## Calculated longitudinal speed of sound, Young's modulus, elastic constant C13 and Debye temperature: crystals that contain molybdenum

20 crystals that contain molybdenum, longitudinal speed of sound, Young's modulus, elastic constant C13 and Debye temperature. All values calculated with MACE-MPA-0 in MACE 0.3.16.

| crystal | structure | longitudinal speed of sound (km/s) | Young's modulus (GPa) | C13 (GPa) | elastic Debye temperature (K) |
|---|---|---|---|---|---|
| TaMo2N3 | P-62m | 7.5 | 448.08 | 257.98 | 598.6 |
| TiAl3Co3Mo | R-3m | 6.0 | 158.52 | 86.87 | 435.1 |
| TaNbMo6 | P4/mmm | 6.3 | 273.69 | 181.00 | 404.8 |
| HfMoN2 | P-6m2 | 6.3 | 327.34 | 178.22 | 496.2 |
| TiMoN | I-4m2 | 6.6 | 217.58 | 163.29 | 491.4 |
| Al4NiRhMo2 | R-3m | 6.0 | 143.90 | 116.34 | 385.6 |
| Zr3MoN4 | P-6m2 | 7.2 | 309.65 | 137.04 | 587.1 |
| HfMoP2 | P-3m1 | 6.2 | 275.37 | 164.73 | 462.5 |
| VMoC2 | P4/mmm | 8.9 | 427.76 | 187.99 | 741.2 |
| Re2MoO9 | P4/mmm | 7.6 | 283.08 | 34.47 | 588.4 |
| WMoSi4 | P4/nmm | 8.1 | 461.82 | 127.53 | 671.2 |
| TaCrMo2N4 | P3m1 | 7.6 | 422.32 | 248.38 | 621.9 |
| ZrHfMo2N4 | P4/mmm | 6.4 | 241.65 | 151.78 | 456.5 |
| Ti3Mo2N5 | I4/mmm | 7.8 | 260.75 | 170.38 | 585.6 |
| MnMoN | I-4m2 | 5.9 | 237.91 | 59.98 | 506.2 |
| Ta4CoRuMo2 | R-3m | 5.5 | 301.60 | 202.55 | 378.7 |
| Co2AgMo | P4/mmm | 5.3 | 187.07 | 173.77 | 374.2 |
| Cu2Mo | P6/mmm | 5.8 | 206.49 | 158.73 | 405.3 |
| Sr2CrMoO8 | I-4m2 | 4.6 | 49.40 | 34.46 | 290.5 |
| CrMoN | P4/nmm | 6.9 | 242.32 | 170.03 | 498.2 |

Crystals with a higher Debye temperature mostly have a higher Young's modulus as well. Against the tendency: Debye temperature 491.4 K for TiMoN and 378.7 K for Ta4CoRuMo2, Young's modulus 217.58 GPa and 301.60 GPa. The Young's modulus of TiMoN is thus lower despite its higher Debye temperature. Young's modulus: maximum 461.82 GPa (WMoSi4), minimum 49.40 GPa (Sr2CrMoO8). TaMo2N3 and Re2MoO9 have nearly the same Debye temperature (598.6 K and 588.4 K) but clearly different Young's moduli (448.08 GPa and 283.08 GPa). Of the crystals listed, 4 contain tantalum. Their mean Young's modulus is 361.42 GPa, against 251.91 GPa for the others.